The table below gives the density, lattice parameter a, formation energy and density of states near the Fermi level of 9 crystals of the CsCl type, as calculated with SCAN in VASP.

| crystal | density (g/cm³) | a (Å) | formation energy (eV/atom) | DOS within 0.2 eV of the Fermi level (states/eV per atom) |
|---|---|---|---|---|
| AlCo | 6.413 | 2.81 | -0.685 | 0.354 |
| LiNb | 5.440 | 3.12 | 0.630 | 0.608 |
| InBi | 9.355 | 3.86 | 0.111 | 0.555 |
| WMo | 14.918 | 3.15 | -0.018 | 0.458 |
| RuSi | 8.819 | 2.90 | -0.727 | 0.111 |
| TiNb | 6.758 | 3.26 | 0.074 | 1.959 |
| AlPt | 13.236 | 3.03 | -1.192 | 0.318 |
| GaPb | 9.202 | 3.68 | 0.157 | 0.444 |
| MgPd | 7.100 | 3.13 | -0.794 | 0.434 |

- The largest lattice parameter a in the table is found for InBi (3.86 Å), and the smallest for AlCo (2.81 Å).
- The lattice parameter a and the density of states near the Fermi level broadly rise together: the crystals with a larger lattice parameter a mostly have a higher density of states near the Fermi level.
- This does not hold for GaPb and LiNb. The lattice parameter a of GaPb is larger (3.68 Å against 3.12 Å), but its density of states near the Fermi level is lower, at 0.444 states/eV per atom against 0.608 states/eV per atom.
- InBi and TiNb also depart from the tendency. Of the two, the larger lattice parameter a belongs to InBi (3.86 Å versus 3.26 Å), whereas the density of states near the Fermi level of InBi, 0.555 states/eV per atom, is lower than the 1.959 states/eV per atom of TiNb.